The band gaps of crystals of space group Pm

For 7 crystals of space group Pm we have calculated the band gaps with G0W0@PBEsol, using VASP, and the results are collected in the following table. Before these calculations were made, the structures were relaxed with PBEsol, a different method. Unlike the other columns, the mean atomic mass is not calculated but follows from the formula alone.

```
crystal     band gap (eV)  mean atomic mass (u)
AlGa2InAs4          1.163                  72.6
HgSiH2O4            2.197                  36.8
Al4SeS3             2.718                  35.4
ScAl2InN4           3.258                  33.7
SiGeSn2O8           3.352                  38.8
Na2TeH2O            3.356                  31.9
AlGaO3              4.938                  28.9
```

A higher mean atomic mass mostly goes together with a smaller band gap in this table, although some crystals depart from this. One departure from the rule is found in SiGeSn2O8, whose mean atomic mass of 38.8 u is higher than the 35.4 u of Al4SeS3, while its band gap of 3.352 eV is larger than the 2.718 eV of Al4SeS3. If we separate the 4 crystals that contain oxygen from the rest, the mean band gap is 3.461 eV in the first group and 2.380 eV in the second.